Density and mean nearest-neighbour distance of crystals with the Heusler structure that contain aluminium

Using MACE, the density and mean nearest-neighbour distance were calculated at the MACE-MPA-0 level for 18 crystals with the Heusler structure that contain aluminium, and the values are summarised in the following table. The column for mean atomic mass requires no calculation, since it is fixed by the formula of each crystal.

```
crystal,density (g/cm³),mean nearest-neighbour distance (Å),mean atomic mass (u)
VAlNi2,6.68,2.508,48.83
TiAlCo2,6.46,2.524,48.18
Al2NiRu,6.95,2.550,53.43
Al2CuRh,6.88,2.585,55.10
Al2CuIr,9.58,2.593,77.43
CrAlRu2,8.65,2.597,70.28
TaMn2Al,9.74,2.601,79.45
TiAl2Co,4.86,2.613,40.19
NbAl2Ni,6.06,2.635,51.39
AlCu2Ag,7.70,2.637,65.49
TiAlRu2,8.07,2.645,69.25
MgAlRh2,7.46,2.648,64.28
MgAlIr2,12.64,2.649,108.93
TiAl2Ru,5.71,2.675,50.73
NbAlOs2,13.82,2.692,125.09
AlRuMo2,8.79,2.697,79.99
Ti2AlMo,5.84,2.723,54.67
Ca2LiAl,1.73,3.291,28.52
```

Of the crystals considered, Ca2LiAl has the largest mean nearest-neighbour distance, at 3.291 Å, whereas VAlNi2, at 2.508 Å, has the smallest. Within this set, the mean nearest-neighbour distance does not vary with the mean atomic mass in any systematic way.